Computed Young's modulus, Poisson's ratio and volume per atom for a set of crystals of space group R-3m

We begin with a table of 10 crystals of space group R-3m and their Young's modulus, Poisson's ratio and volume per atom. The values come from calculations with PET-OMat-S, carried out in UPET.

| crystal | Young's modulus (GPa) | Poisson's ratio | volume per atom (Å³) |
|---|---|---|---|
| Hf3NbC4 | 422.15 | 0.210 | 12.216 |
| Zr5CN4 | 342.79 | 0.254 | 12.335 |
| TaNbCo4 | 291.05 | 0.269 | 12.634 |
| Zr2VMn4W | 174.69 | 0.332 | 14.281 |
| Al2Cu2Ag | 101.50 | 0.347 | 14.553 |
| Li4GaBSb2 | 34.27 | 0.348 | 17.285 |
| Ga2AsP | 80.07 | 0.328 | 18.369 |
| La2Al3Ru | 89.69 | 0.303 | 20.962 |
| GeSn4Te5 | 55.01 | 0.269 | 31.638 |
| SnPbTe2 | 50.13 | 0.279 | 34.225 |

Crystals with a higher Young's modulus tend to have a smaller volume per atom. The tendency is not without exceptions. Compare La2Al3Ru with Li4GaBSb2: the Young's modulus of La2Al3Ru, 89.69 GPa, is higher than the 34.27 GPa of Li4GaBSb2, and yet the volume per atom of La2Al3Ru, 20.962 Å³, is larger than that of Li4GaBSb2, 17.285 Å³. The volume per atom of SnPbTe2, 34.225 Å³, is the largest in the table, while that of Hf3NbC4, 12.216 Å³, is the smallest.